Calculated change in volume per atom and substitution energy for antimony-doped crystals that contain sulfur

For this table I ran VASP 6.6.1 with PBE+D3(BJ) on 18 antimony-doped crystals that contain sulfur and took their change in volume per atom and substitution energy from the output.

| crystal | crystal structure | defect | change in volume (%) | substitution energy (eV) |
|---|---|---|---|---|
| TiPtTe3S | Pm | Sb-doped, cell of 24 atoms | -0.60 | 0.2 |
| TiWTe2S2 | P-6m2 | Sb-doped, cell of 24 atoms | -0.16 | 0.3 |
| Al2Cu2Bi2S3Cl8 | P6_3/m | Sb-doped, cell of 34 atoms | -0.58 | 0.4 |
| Pt3SnSe2S6 | P3m1 | Sb-doped, cell of 36 atoms | 0.20 | 0.5 |
| TiSn3Se4S4 | P3m1 | Sb-doped, cell of 36 atoms | 0.03 | 0.7 |
| TiSn3Se5S3 | P3m1 | Sb-doped, cell of 36 atoms | 0.30 | 0.8 |
| Sn4Se3S5 | P3m1 | Sb-doped, cell of 36 atoms | -0.03 | 0.9 |
| Sn4SeS7 | Pm | Sb-doped, cell of 24 atoms | 0.21 | 1.0 |
| HfSn2SeS5 | P3m1 | Sb-doped, cell of 36 atoms | 0.62 | 1.4 |
| SnSeS | Cm | Sb-doped, cell of 24 atoms | -0.79 | 1.5 |
| In4Te2SeS | P3m1 | Sb-doped, cell of 32 atoms | 1.89 | 1.6 |
| GaInSeS | R3m | Sb-doped, cell of 28 atoms | 0.73 | 1.7 |
| WMoSe2S2 | Pm | Sb-doped, cell of 24 atoms | 0.67 | 1.9 |
| NbMo3S8 | Pmm2 | Sb-doped, cell of 24 atoms | 2.48 | 2.2 |
| W2SeS3 | P-6m2 | Sb-doped, cell of 36 atoms | 1.46 | 2.8 |
| WMo3Se4S4 | P3m1 | Sb-doped, cell of 36 atoms | 1.94 | 4.7 |
| VW2MoS8 | Pmm2 | Sb-doped, cell of 24 atoms | 4.04 | 5.3 |
| MoSeS | P-3m1 | Sb-doped, −3% biaxial strain in the (0001) plane, cell of 24 atoms | 1.67 | 5.8 |

I see a general trend: a larger change in volume per atom usually comes with a higher substitution energy. Compare Sb-doped Pt3SnSe2S6 with Sb-doped SnSeS. The change in volume per atom of Sb-doped Pt3SnSe2S6 is 0.20 %, that of Sb-doped SnSeS -0.79 %, but the substitution energy of Sb-doped Pt3SnSe2S6, 0.5 eV, is lower than that of Sb-doped SnSeS, 1.5 eV. The defects are neutral, and their energies are for atoms exchanged with the pure elements.